This brief collects calculated values of defect formation energy, density of states near the Fermi level and maximum shift of a host atom for 8 hydrogen interstitials. All calculations were done with PBEsol in the unnamed plane-wave code.

| crystal | crystal structure | defect | defect formation energy (eV) | DOS within 0.4 eV of the Fermi level (states/eV per atom) | max. shift of a host atom (Å) |
|---|---|---|---|---|---|
| TlPd3 | I4/mmm | H interstitial, cell of 33 atoms | -0.608 | 0.383 | 0.017 |
| Ti | fcc | H interstitial, cell of 37 atoms | -0.820 | 1.583 | 0.039 |
| Mg14GaMo | Amm2 | H interstitial, cell of 33 atoms | -0.492 | 0.512 | 0.066 |
| Th3HfPd12 | P-3m1 | H interstitial, cell of 33 atoms | 0.476 | 0.246 | 0.067 |
| CrAl | P4/nmm | H interstitial, cell of 33 atoms | -0.078 | 0.538 | 0.083 |
| TaNb2C3 | P2/m | H interstitial, cell of 25 atoms | 1.676 | 0.310 | 0.137 |
| Al4NiPt3 | R3 | H interstitial, cell of 33 atoms | 0.522 | 0.143 | 0.161 |
| Ag4SnBi | F-43m | H interstitial, cell of 25 atoms | 0.402 | 0.309 | 0.249 |

Among these crystals, the H interstitial in TaNb2C3 has the highest defect formation energy (1.676 eV) and the H interstitial in Ti the lowest (-0.820 eV). In most cases, a crystal whose defect formation energy is higher also has a larger maximum shift of a host atom. Compare the H interstitial in TaNb2C3 with the H interstitial in Ag4SnBi: the defect formation energy is 1.676 eV for the H interstitial in TaNb2C3 and 0.402 eV for the H interstitial in Ag4SnBi, so the H interstitial in TaNb2C3 has the higher defect formation energy. Its maximum shift of a host atom, however, is smaller, 0.137 Å against 0.249 Å.

Defect energies are given for neutral defects, with atoms exchanged with the pure elements.